Table of degree of spin polarisation near the Fermi level and maximum atomic spin moment, calculated with PBEsol in SIESTA, covering 7 crystals of four elements. Geometries: taken from a prior relaxation with rev-vdW-DF2.

```
crystal,structure,degree of spin polarisation (%),max. spin moment of an atom (μB)
VMnBr2N2,P-6m2,39.4,4.32
MnIn2GeTe5,P3m1,15.3,4.24
MnGa2GeTe5,P3m1,2.4,3.86
FeC2S2N2,C2/m,97.7,3.46
VFeBr2N2,P-6m2,56.5,3.32
VNiBr2N2,P-6m2,22.3,1.20
TaRuPb2O6,Pmm2,22.2,0.45
```

Plotted against the degree of spin polarisation near the Fermi level, the maximum atomic spin moment would show no clear pattern for these entries. Mean degree of spin polarisation near the Fermi level: 54.0 % for the 4 crystals that contain nitrogen, 13.3 % for the rest.